Below are density and minimum direct gap of 8 crystals that contain scandium. None of the values is measured. They were computed in VASP with r2SCAN.

```
crystal     structure  density (g/cm³)  minimum direct gap (eV)
YSc4Al2N7        I4mm            4.433                    0.184
Y3ScGa2N6        Pmmm            5.801                    0.243
Y2Sc5GaN8        C222            4.998                    0.748
BaSc2HfO6      P4/mmm            6.467                    1.952
Sc2CdTe4          I-4            4.512                    2.038
Sc2TiPbO6         R32            5.713                    2.139
ScInO3            R3c            5.607                    3.473
ScInSiGeO7         P1            4.576                    3.987
```

In this set, the minimum direct gap does not follow the density in any clear way. By density, YSc4Al2N7 and Sc2CdTe4 are almost equal, at 4.433 g/cm³ and 4.512 g/cm³. By minimum direct gap, they are not, at 0.184 eV and 2.038 eV. No crystal here exceeds ScInSiGeO7 in minimum direct gap, at 3.987 eV. None falls below YSc4Al2N7, at 0.184 eV. These are calculated crystals. Some have not been made and exist only on paper. The calculations do not show which can be.